### Point defects in crystals that contain platinum: change in volume per atom and distance to the site's neighbours

The table lists 8 point defects in crystals that contain platinum. For each, it gives the change in volume per atom and distance to the site's neighbours. All values were calculated with PBE in VASP 6.6.1.

```
crystal     crystal structure                      defect  change in volume (%)  mean distance to neighbours (Å)
PtAs2                    Pa-3                     3.12% S                 0.126                             2.48
K2PtCl4                P4/mmm                      25% Sb                 1.736                             2.64
Pt3IrSi3Ge                 Pm                    16.7% Ga                 1.566                             2.73
ZnPtSn2                 P-3m1  Fe-doped, cell of 36 atoms                -0.721                             2.66
PdPt3              Cu3Au type                    11.1% Cd                 0.630                             2.83
PdPtRu2Si4                 Pm                      25% Zn                 3.961                             2.65
ZnPt                   P4/mmm                    12.5% Pd                -0.238                             2.75
BaPt5                  P6/mmm                      10% Ag                 1.067                             2.76
```

Among these crystals, PdPt3 with 11.1% Cd has the largest distance to the site's neighbours. PtAs2 with 3.12% S has the smallest one. Sort the crystals by change in volume per atom. The distance to the site's neighbours then shows no clear order.